This table reports calculated minimum optical phonon frequency and shear modulus for 14 crystals that contain aluminium. The calculations used PET-OMAD-S in UPET 0.3.1.

```
crystal              min. optical phonon at Γ (cm⁻¹)  shear modulus (GPa)
GaAlN2 (R-3m)                                    198                  160
Sc2AlN3 (Cmc2_1)                                 216                   72
AlPt (P2_13)                                      90                   71
InAlN2 (P3m1)                                    137                   71
Al2CS (R3m)                                      148                   61
AlSnBrN2 (I-4m2)                                  85                   60
Al6CuRu2 (C2/m)                                   82                   55
Al2In6AsN7 (Cm)                                   38                   44
Al2Ga3InP6 (Cm)                                   52                   40
Al3GaAs3P (R3m)                                   55                   37
AlIn4P5 (Cm)                                      61                   32
Al8Cu3Pt (C222)                                   60                   32
LuAl2InAs4 (P4/mmm)                              -34                   27
Al3InSb4 (R3m)                                    32                   26
```

GaAlN2 has the highest shear modulus in the table (160 GPa), and Al3InSb4 the lowest shear modulus (26 GPa). In most cases, the shear modulus is higher where the minimum optical phonon frequency is higher. AlIn4P5 and Al2In6AsN7 depart from this tendency. AlIn4P5 has the higher minimum optical phonon frequency (61 cm⁻¹ against 38 cm⁻¹), yet its shear modulus (32 GPa) is lower than that of Al2In6AsN7 (44 GPa). For the 5 crystals that contain nitrogen, the shear modulus averages 81 GPa. The other crystals average 42 GPa. Imaginary phonon frequencies are listed in the table as negative values. Each such entry indicates that the structure is not stable in this form.